### Elastic constant C12, linear thermal expansion coefficient at 300 K and Grüneisen parameter of crystals that contain oxygen

The table lists 16 crystals that contain oxygen with their elastic constant C12, linear thermal expansion coefficient at 300 K and Grüneisen parameter. All values were calculated with PET-OMAD-S in UPET 0.3.1.

| crystal | structure | C12 (GPa) | linear thermal expansion at 300 K (×10⁻⁶/K) | Grüneisen parameter at 300 K |
|---|---|---|---|---|
| CaMgSi2O6 | R-3 | 90.1 | 12.3 | 2.01 |
| LaOF | R-3m | 8.5 | 12.5 | 1.84 |
| BaZrO3 | I4/mcm | 89.8 | 9.3 | 1.73 |
| KTlO2 | R-3m | 74.1 | 17.5 | 1.71 |
| LiNbO2 | P6_3/mmc | 128.1 | 12.9 | 1.69 |
| LuOF | R-3m | 12.7 | 11.5 | 1.58 |
| KYO2 | R-3m | 54.3 | 14.4 | 1.56 |
| CaMoO4 | I4_1/a | 66.2 | 14.4 | 1.41 |
| LuBO3 | R-3c | 90.8 | 10.5 | 1.35 |
| CoAgO2 | P6_3/mmc | 105.8 | 7.4 | 1.34 |
| GaAgO2 | P6_3/mmc | 85.0 | 8.5 | 1.32 |
| GaCuO2 | R-3m | 87.8 | 7.2 | 1.12 |
| CaHgO2 | R-3m | 36.6 | 8.7 | 0.85 |
| MgO | zinc blende | 101.6 | 5.3 | 0.75 |
| LuVO4 | I4_1/amd | 61.2 | 0.7 | 0.09 |
| GeO2 | I-42d | -5.2 | 1.0 | 0.04 |

Of all crystals here, LiNbO2 has the highest elastic constant C12. Its value is 128.1 GPa. The lowest elastic constant C12 belongs to GeO2, with -5.2 GPa. Knowing the elastic constant C12 of a crystal here does not tell us much about its Grüneisen parameter.